The table lists volume per atom and degree of spin polarisation near the Fermi level for 9 crystals that contain iron, calculated with r2SCAN in VASP. The column for mean atomic mass is taken from the formula, not from the calculations.

```json
[
  {"crystal": "TiGa5Fe2 (I4/mmm)", "volume per atom (Å³)": 14.1, "degree of spin polarisation (%)": 9.10, "mean atomic mass (u)": 64},
  {"crystal": "KFe2As2 (I4/mmm)", "volume per atom (Å³)": 19.5, "degree of spin polarisation (%)": 32.02, "mean atomic mass (u)": 60},
  {"crystal": "MnFe3 (Cu3Au type)", "volume per atom (Å³)": 12.8, "degree of spin polarisation (%)": 53.73, "mean atomic mass (u)": 56},
  {"crystal": "FeCoPt2 (Heusler)", "volume per atom (Å³)": 14.0, "degree of spin polarisation (%)": 60.16, "mean atomic mass (u)": 126},
  {"crystal": "BaYFe2O5 (P4/mmm)", "volume per atom (Å³)": 12.8, "degree of spin polarisation (%)": 60.95, "mean atomic mass (u)": 46},
  {"crystal": "TiFeNiPt (P4mm)", "volume per atom (Å³)": 13.6, "degree of spin polarisation (%)": 65.85, "mean atomic mass (u)": 89},
  {"crystal": "FeNi2Pt (P-3m1)", "volume per atom (Å³)": 12.4, "degree of spin polarisation (%)": 70.85, "mean atomic mass (u)": 92},
  {"crystal": "Fe3NiPdPt (P4mm)", "volume per atom (Å³)": 13.2, "degree of spin polarisation (%)": 74.21, "mean atomic mass (u)": 88},
  {"crystal": "Fe3PdN (Pm-3m)", "volume per atom (Å³)": 11.4, "degree of spin polarisation (%)": 79.88, "mean atomic mass (u)": 58}
]
```

Fe3PdN tops the table in degree of spin polarisation near the Fermi level with 79.88 %, while TiGa5Fe2 comes last with 9.10 %. The degree of spin polarisation near the Fermi level and the volume per atom tend to move in opposite directions: a higher degree of spin polarisation near the Fermi level usually comes with a smaller volume per atom.

The tendency does not hold for TiFeNiPt and MnFe3. The degree of spin polarisation near the Fermi level of TiFeNiPt is higher, at 65.85 % against 53.73 %, but its volume per atom is larger: 13.6 Å³ against 12.8 Å³. Averaged over the 3 crystals that contain nickel, the degree of spin polarisation near the Fermi level is 70.30 %, against 49.31 % for the rest.

Whether all of these crystals can be made is not something these calculations tell us, and some are known only on paper.